Each row is one of 12 point defects in crystals that contain aluminium, and the columns give the change in volume per atom, substitution energy, density of states near the Fermi level and distance to the site's neighbours. The numbers are calculated, using PBE as implemented in VASP.

```
crystal     crystal structure                                                            defect  change in volume (%)  substitution energy (eV)  DOS within 0.4 eV of the Fermi level (states/eV per atom)  mean distance to neighbours (Å)
Hf2Al3Cu                 R-3m                                        Si-doped, cell of 24 atoms                 -1.04                     -0.25                                                        0.6                           2.6006
Ti4AlCdC2               P-6m2                                        Zn-doped, cell of 32 atoms                  0.04                      0.71                                                        0.6                           2.9884
TiAlGa                  I-4m2                                        Sn-doped, cell of 24 atoms                  2.22                      1.07                                                        0.5                           2.8637
Ti6Al16Ir7              Fm-3m                                        Ge-doped, cell of 29 atoms                  0.03                      0.20                                                        0.4                           2.6599
NbAl6Mo                P4/mmm                                        Si-doped, cell of 32 atoms                 -0.11                      0.37                                                        0.4                           2.7340
ZnAl4Pd                  I422                                        Cd-doped, cell of 24 atoms                  2.46                      0.96                                                        0.4                           2.7532
Al4Cu                  I4/mmm                                        Ni-doped, cell of 25 atoms                 -0.85                     -0.95                                                        0.3                           2.6610
ScAlAs2                  R-3m                                        Sn-doped, cell of 28 atoms                  2.67                      1.00                                                        0.3                           2.8366
ZrAl3                  I4/mmm                                        Sn-doped, cell of 32 atoms                  1.36                      0.78                                                        0.3                           2.9814
TiTaAl6                P4/mmm  W-doped, +1% biaxial strain in the (001) plane, cell of 32 atoms                 -0.69                      0.84                                                        0.3                           2.8259
Al3AsN2                  Imm2                                         S-doped, cell of 30 atoms                 -0.57                     -1.18                                                        0.1                           2.3802
Al2Ga2AsN3               P3m1                                        Hg-doped, cell of 32 atoms                  2.53                      3.67                                                        0.1                           2.2863
```

In general, a larger change in volume per atom comes with a higher substitution energy in this table, with some exceptions. One pair that breaks the pattern is Ge-doped Ti6Al16Ir7 and W-doped TiTaAl6. The change in volume per atom of Ge-doped Ti6Al16Ir7 is 0.03 % and that of W-doped TiTaAl6 is -0.69 %, yet the substitution energy of Ge-doped Ti6Al16Ir7, 0.20 eV, is lower than the 0.84 eV of W-doped TiTaAl6.

S-doped Al3AsN2 and Si-doped Hf2Al3Cu break the pattern too. S-doped Al3AsN2 has the larger change in volume per atom of the two (-0.57 % against -1.04 %), but its substitution energy of -1.18 eV is lower than the -0.25 eV of Si-doped Hf2Al3Cu. The change in volume per atom spans from -1.04 % for Si-doped Hf2Al3Cu up to 2.67 % for Sn-doped ScAlAs2.

All defects here are neutral. Their energies assume that atoms are exchanged with the pure elements.